### Crystals of space group P4mm: calculated band gaps

For 6 crystals of space group P4mm, the band gaps were calculated with HSE06. The program used was the unnamed code. The table below shows the results. The crystal structures were relaxed beforehand with a different method, PBEsol. Unlike the other columns, the mean atomic mass is fixed by the formula and needs no calculation.

| crystal | mean atomic mass (u) | band gap (eV) |
|---|---|---|
| CoNiPd2Pt2 | 120.1 | 0.0 |
| CaTiO3 | 27.2 | 3.8 |
| BaTiO3 | 46.6 | 3.3 |
| SrTiO3 | 36.7 | 3.4 |
| ZrHf2Pb3O9 | 80.9 | 3.2 |
| Ba2ZrTiO6 | 51.0 | 4.0 |

The table shows a tendency for the mean atomic mass to decrease as the band gap increases. Some crystals do not fit this tendency. Ba2ZrTiO6 and SrTiO3 do not follow this tendency. Ba2ZrTiO6 has the larger band gap (4.0 eV against 3.4 eV), but its mean atomic mass is higher (51.0 u against 36.7 u). The band gap is largest for Ba2ZrTiO6, at 4.0 eV, and smallest for CoNiPd2Pt2, at 0.0 eV.